The following table holds the outward shift of the neighbours and maximum shift of a host atom of 15 sulfur vacancies. Each value was obtained from a SevenNet-0+D3(BJ) calculation in SevenNet 0.13.0.

```
crystal     crystal structure                                                                              defect  mean outward shift of neighbours (Å)  max. shift of a host atom (Å)
TiS3                        –                                    S vacancy (4-fold site), sheet, cell of 31 atoms                                 0.159                           0.20
Ga3In2P3S3               Pmm2                                           S vacancy (2-fold site), cell of 32 atoms                                −0.417                           0.53
AlGa3S6                    Cm                                           S vacancy (site 3 of 6), cell of 29 atoms                                −0.002                           0.80
GaIn3Se2S2               P3m1                                           S vacancy (site 1 of 2), cell of 31 atoms                                −0.147                           0.15
HfSeS                    P3m1               S vacancy, +1.5% biaxial strain in the (0001) plane, cell of 26 atoms                                 0.322                           0.32
Ga2NiS4                     –                                    S vacancy (4-fold site), sheet, cell of 27 atoms                                −0.314                           1.29
HfSnSe3S                 P3m1                                                         S vacancy, cell of 23 atoms                                 0.175                           0.18
BiSCl                    Pnma                                                         S vacancy, cell of 23 atoms                                −0.187                           0.63
WMoS4                   P-6m2  S vacancy (next to 3 Mo), +2% biaxial strain in the (0001) plane, cell of 23 atoms                                −0.033                           0.09
W2Se3S                   P3m1                                                         S vacancy, cell of 23 atoms                                −0.088                           0.11
W4Se3S5                    Pm                                           S vacancy (site 2 of 5), cell of 23 atoms                                −0.081                           0.12
Hf3SeS5                  P3m1                                           S vacancy (site 2 of 5), cell of 35 atoms                                 0.117                           0.12
MoS2                 P6_3/mmc               S vacancy, +1.5% biaxial strain in the (0001) plane, cell of 23 atoms                                −0.032                           0.08
W2Mo2TeS7                P3m1                                           S vacancy (site 1 of 7), cell of 35 atoms                                 0.006                           0.04
ZrS2                CdI2 type                                                         S vacancy, cell of 26 atoms                                 0.254                           0.26
```

The outward shift of the neighbours is largest for the S vacancy in HfSeS (0.322 Å). It is smallest for the S vacancy in Ga3In2P3S3 (−0.417 Å). In these data, the outward shift of the neighbours and the maximum shift of a host atom appear unrelated. For the 3 crystals that contain hafnium, the mean outward shift of the neighbours is 0.205 Å. It is −0.073 Å for all other crystals.